# Table of Poisson's ratio and Debye temperature for crystals that contain beryllium

This table lists the Poisson's ratio and Debye temperature of 12 crystals that contain beryllium, calculated with PBEsol in VASP 6.6.1.

```
crystal            Poisson's ratio  elastic Debye temperature (K)
BeNi (CsCl type)            0.2833                            633
Be6TeS5 (Cm)                0.2217                            585
Be2AlRh3 (P-3m1)            0.2760                            542
Be2AlCuS4 (I-42m)           0.2790                            524
Zn3BeS4 (P-43m)             0.2908                            411
Be4Te3Se (P-43m)            0.2248                            353
Zn2BeSe2S (P3m1)            0.2995                            331
BeHgS2 (P6_3mc)             0.3176                            276
Be5HgTe6 (Cm)               0.2535                            274
BeAgSb (P6_3mc)             0.3258                            228
MgZn2BeTe4 (P3m1)           0.3094                            223
BeCd3Te4 (P-43m)            0.3268                            187
```

On the whole, a higher Debye temperature goes along with a lower Poisson's ratio in this table. BeNi doesn't follow this tendency: its Debye temperature is higher than that of Be4Te3Se (633 K against 353 K), yet its Poisson's ratio is higher (0.2833 against 0.2248). A further case is Zn3BeS4 compared with Be5HgTe6. With 411 K against 274 K, the Debye temperature of Zn3BeS4 is higher, yet its Poisson's ratio is higher: 0.2908 for Zn3BeS4 and 0.2535 for Be5HgTe6. Among these, BeCd3Te4 has the highest Poisson's ratio (0.3268) and Be6TeS5 has the lowest Poisson's ratio (0.2217). BeHgS2 and Be5HgTe6 nearly match in Debye temperature (276 K and 274 K), while their values of Poisson's ratio, 0.3176 and 0.2535, are clearly apart.